# Calculated minimum direct gap, volume per atom and formation energy for crystals that contain silicon

What follows is a table of 13 crystals that contain silicon with their minimum direct gap, volume per atom and formation energy. None of the values is measured. All were calculated at the AM05 level using VASP.

| crystal | structure | minimum direct gap (eV) | volume per atom (Å³) | formation energy (eV/atom) |
|---|---|---|---|---|
| CaSiAs2 | I-42d | 1.237 | 23.58 | −0.55 |
| MgSiAs2 | I-42d | 1.141 | 23.47 | −0.28 |
| Si5Ge6Sn | C2 | 0.532 | 22.56 | 0.04 |
| SiGe3 | P-4m2 | 0.603 | 22.32 | 0.02 |
| SiGe3 | P-3m1 | 0.261 | 22.00 | 0.02 |
| SiGe | R-3m | 0.465 | 21.53 | 0.02 |
| ZrSiC2 | P6_3mc | 0.649 | 13.17 | 0.02 |
| ZrSiC2 | R3m | 0.979 | 13.13 | 0.05 |
| HfSiC2 | R3m | 1.214 | 12.93 | 0.00 |
| TiSiC2 | R3m | 1.352 | 11.59 | −0.05 |
| TiSiC2 | P6_3mc | 0.992 | 11.53 | −0.08 |
| SiC | wurtzite | 3.871 | 10.33 | −0.26 |
| SiC | R3m | 3.082 | 10.33 | −0.26 |

Of all the crystals listed, SiC (wurtzite) has the largest minimum direct gap (3.871 eV) and SiGe3 (P-3m1) the smallest (0.261 eV). The minimum direct gap and the formation energy tend to run against each other. Where the minimum direct gap is larger, the formation energy is mostly lower. One exception is ZrSiC2 (R3m) compared with SiGe3 (P-3m1). Although the minimum direct gap of ZrSiC2 (R3m) is larger, at 0.979 eV against 0.261 eV, its formation energy of 0.05 eV/atom is higher than the 0.02 eV/atom of SiGe3 (P-3m1).